## Table of phonon-limited electron mobility at 300 K, phonon-limited hole mobility at 300 K, Poisson's ratio and shear modulus for crystals that contain gallium

For 6 crystals that contain gallium we computed the phonon-limited electron mobility at 300 K, phonon-limited hole mobility at 300 K, Poisson's ratio and shear modulus at the PBEsol level in Quantum ESPRESSO. The results are given in the following table. The mobility also draws on other calculations: HSE06 bands from VASP, and GGA electron–phonon couplings from Quantum ESPRESSO.

| crystal | electron mobility at 300 K (cm²/(V s)) | hole mobility at 300 K (cm²/(V s)) | Poisson's ratio | shear modulus (GPa) |
|---|---|---|---|---|
| Ga2InN3 (P3m1) | 1951.2 | 48 | 0.2932 | 79 |
| GaN (zinc blende) | 1849.6 | 87 | 0.2632 | 105 |
| ScAlGaN3 (P3m1) | 220.7 | 100 | 0.2411 | 144 |
| YScGaN3 (P3m1) | 303.4 | 149 | 0.3161 | 81 |
| GaAs (zinc blende) | 9076.9 | 406 | 0.2453 | 43 |
| GaBP2 (R3m) | 486.4 | 567 | 0.2095 | 81 |

The highest shear modulus in the table belongs to ScAlGaN3 (144 GPa), and the lowest to GaAs (43 GPa). On the whole, the shear modulus goes down as the phonon-limited electron mobility at 300 K goes up: where the phonon-limited electron mobility at 300 K is higher, the shear modulus is mostly lower. One exception is GaN compared with YScGaN3: GaN has the higher phonon-limited electron mobility at 300 K of the two (1849.6 cm²/(V s) against 303.4 cm²/(V s)), yet its shear modulus is higher (105 GPa against 81 GPa).